We calculated the density and volume per atom of 18 crystals that contain carbon with r2SCAN. The calculations were run in VASP. The results are in the table. The mean atomic mass follows from the formula alone. It is not a result of the calculations.

```json
[
  {"crystal": "TaC", "structure": "rock salt", "density (g/cm³)": 14.38, "volume per atom (Å³)": 11.14, "mean atomic mass (u)": 96.5},
  {"crystal": "HfC", "structure": "rock salt", "density (g/cm³)": 12.72, "volume per atom (Å³)": 12.43, "mean atomic mass (u)": 95.3},
  {"crystal": "Mo2C", "structure": "Pbcn", "density (g/cm³)": 9.07, "volume per atom (Å³)": 12.45, "mean atomic mass (u)": 68.0},
  {"crystal": "CoC", "structure": "rock salt", "density (g/cm³)": 7.43, "volume per atom (Å³)": 7.93, "mean atomic mass (u)": 35.5},
  {"crystal": "Nb2PC", "structure": "P6_3/mmc", "density (g/cm³)": 6.96, "volume per atom (Å³)": 13.64, "mean atomic mass (u)": 57.2},
  {"crystal": "CeCr2B2C", "structure": "P4/mmm", "density (g/cm³)": 6.62, "volume per atom (Å³)": 11.61, "mean atomic mass (u)": 46.3},
  {"crystal": "ZrC", "structure": "rock salt", "density (g/cm³)": 6.55, "volume per atom (Å³)": 13.08, "mean atomic mass (u)": 51.6},
  {"crystal": "CdSb2C", "structure": "I-42d", "density (g/cm³)": 6.42, "volume per atom (Å³)": 23.80, "mean atomic mass (u)": 92.0},
  {"crystal": "Sn3C", "structure": "R3m", "density (g/cm³)": 6.17, "volume per atom (Å³)": 24.78, "mean atomic mass (u)": 92.0},
  {"crystal": "H2CI2", "structure": "Fmm2", "density (g/cm³)": 3.77, "volume per atom (Å³)": 23.58, "mean atomic mass (u)": 53.6},
  {"crystal": "SiC5", "structure": "P3m1", "density (g/cm³)": 3.38, "volume per atom (Å³)": 7.22, "mean atomic mass (u)": 14.7},
  {"crystal": "SiC3", "structure": "P-4m2", "density (g/cm³)": 3.33, "volume per atom (Å³)": 7.99, "mean atomic mass (u)": 16.0},
  {"crystal": "SiC2", "structure": "P3m1", "density (g/cm³)": 3.24, "volume per atom (Å³)": 8.89, "mean atomic mass (u)": 17.4},
  {"crystal": "SiC", "structure": "P6_3mc", "density (g/cm³)": 3.23, "volume per atom (Å³)": 10.32, "mean atomic mass (u)": 20.0},
  {"crystal": "SiC", "structure": "P1", "density (g/cm³)": 3.22, "volume per atom (Å³)": 10.34, "mean atomic mass (u)": 20.0},
  {"crystal": "Se2C", "structure": "Cmce", "density (g/cm³)": 3.02, "volume per atom (Å³)": 31.14, "mean atomic mass (u)": 56.7},
  {"crystal": "Be2C3", "structure": "P-3m1", "density (g/cm³)": 2.48, "volume per atom (Å³)": 7.23, "mean atomic mass (u)": 10.8},
  {"crystal": "ZnH4C4O4", "structure": "C2", "density (g/cm³)": 2.15, "volume per atom (Å³)": 10.79, "mean atomic mass (u)": 14.0}
]
```

In the table, the density ranges from 2.15 g/cm³ for ZnH4C4O4 to 14.38 g/cm³ for TaC. So TaC has the highest density and ZnH4C4O4 the lowest density. Crystals with a higher mean atomic mass mostly have a higher density as well. This is a trend, not a strict rule. Compare Sn3C with CoC. The mean atomic mass is higher for Sn3C (92.0 u) than for CoC (35.5 u). But the density of Sn3C (6.17 g/cm³) is lower than that of CoC (7.43 g/cm³). Sn3C has heavier atoms than CoC, but it is less dense. The reason is that its atoms take up more room. The volume per atom is 24.78 Å³ for Sn3C and 7.93 Å³ for CoC.